### A survey of mean nearest-neighbour distance and surface energy in films with (001) faces

The table below lists the mean nearest-neighbour distance and surface energy of 13 films with (001) faces, all calculated with PET-OMat-S in UPET 0.3.1.

```
crystal       crystal structure    film  mean nearest-neighbour distance (Å)  surface energy (J/m²)
Ta2ZnO6(001)           P4_2/mnm   9.2 Å                               1.8791                    1.5
MoAs(001)                  Pnma   6.4 Å                               2.5480                    1.6
TaW2(001)                  Fmmm  13.5 Å                               2.7304                    3.2
ZrHfO4(001)             P-42_1m  19.3 Å                               2.0366                    1.6
HfGe2(001)                 Cmcm   7.5 Å                               2.6512                    1.2
Pt(001)                     fcc  11.8 Å                               2.7799                    1.9
FeSbTe(001)              P2_1/c   5.9 Å                               2.5967                    0.5
ZrGe(001)             rock salt  21.6 Å                               2.7150                    0.9
WSBr(001)                 F-43m   5.0 Å                               2.5006                    0.2
WMo2(001)                  Fmmm  19.9 Å                               2.7085                    2.8
WSi2(001)                I4/mmm  15.7 Å                               2.5794                    2.3
AlN(001)              rock salt  10.1 Å                               2.0220                    1.3
NaTl(001)                 Fd-3m  17.3 Å                               3.3082                    0.3
```

Knowing the surface energy of a crystal here tells us little about its mean nearest-neighbour distance, since the two do not appear to be related in any clear way. The mean nearest-neighbour distance is largest for NaTl(001) (3.3082 Å) and smallest for Ta2ZnO6(001) (1.8791 Å).